For 7 crystals that contain sulfur, density, volume per atom and formation energy were calculated with PBE, using VASP. Mean atomic masses come from the formulas, not from the calculations.

\begin{tabular}{lrrrrr}
\hline
crystal & structure & density (g/cm³) & mean atomic mass (u) & volume per atom (Å³) & formation energy (eV/atom) \\
\hline
CaMgCuS3 & P-62m & 2.95 & 37 & 21.036 & -1.04 \\
MgZn2CdS4 & Pm & 3.69 & 49 & 22.249 & -0.90 \\
HfTiSn2S8 & C2/m & 4.28 & 60 & 23.268 & -0.83 \\
MnCd3S4 & Amm2 & 4.32 & 65 & 25.012 & -0.61 \\
ZnCd4Te2Se2S & Cm & 5.32 & 96 & 29.952 & -0.55 \\
Li2P2Te3S3 & Cm & 3.14 & 55 & 29.355 & -0.34 \\
CuS2 & Pa-3 & 4.30 & 43 & 16.441 & -0.10 \\
\hline
\end{tabular}

The largest volume per atom belongs to ZnCd4Te2Se2S (29.952 Å³), the smallest to CuS2 (16.441 Å³). Where the mean atomic mass is higher, the volume per atom is usually larger too. An exception: HfTiSn2S8 has a higher mean atomic mass than Li2P2Te3S3 (60 u against 55 u), while its volume per atom is smaller (23.268 Å³ against 29.355 Å³).